I've put the effective electron mass and minimum direct gap of 6 crystals of four elements into the table below. The figures come from LDA calculations run in CP2K. Bear in mind that the structures were relaxed with a different method, HSE06+D3, before these runs. Unlike the other values, the mean atomic mass does not depend on the calculations, only on the formula.

| crystal | electron mass (mₑ) | mean atomic mass (u) | minimum direct gap (eV) |
|---|---|---|---|
| H2C5S2N2 (P2_1/c) | 3.785 | 14 | 1.8 |
| H2C4NO (P2_1/c) | 2.996 | 10 | 3.2 |
| H15C14SO (P-1) | 2.378 | 7 | 0.9 |
| H4SeCN2 (Pmc2_1) | 2.036 | 15 | 2.9 |
| PbH9C3Cl (P2_1/m) | 0.767 | 21 | 4.1 |
| SnH9C3Cl (P2_1/m) | 0.657 | 14 | 4.9 |

There is a general tendency for the minimum direct gap to be smaller where the effective electron mass is larger. H2C5S2N2 has a larger effective electron mass than H15C14SO (3.785 mₑ against 2.378 mₑ), but its minimum direct gap, 1.8 eV, is larger than that of H15C14SO, 0.9 eV. If you take the 3 crystals that contain nitrogen, their mean effective electron mass comes to 2.939 mₑ, against 1.267 mₑ for the remainder.